Below are 14 crystals of space group P-3m1. For each, the table gives birefringence and effective hole mass, calculated with PBEsol in Quantum ESPRESSO.

```
crystal   birefringence, extraordinary less ordinary index  hole mass (mₑ)
Cs2RbI3                                             0.0005            0.86
CaBe2N2                                             0.1412            0.55
Sr3SeS2                                            -0.0045            0.51
SrCa2Te3                                            0.0040            0.31
SrCa2S3                                             0.0035            0.48
Y2O3                                               -0.0426            0.87
ScAl3O6                                            -0.0729            0.81
Mg2ZnO3                                            -0.0180            1.07
Ca3SeS2                                            -0.0058            0.47
Ba3SeS2                                            -0.0031            0.53
KTlBr2                                             -0.0211            1.03
CsRb2I3                                             0.0005            0.84
Sc2InN3                                            -0.0610            0.39
Zr2CN4                                              0.2980            2.62
```

Compare the two ends. Zr2CN4 shows the highest birefringence, 0.2980. ScAl3O6 shows the lowest birefringence, -0.0729. No clear link between birefringence and effective hole mass appears here. Of the crystals listed, 3 contain nitrogen. On average their birefringence is 0.1261, against -0.0145 for the rest.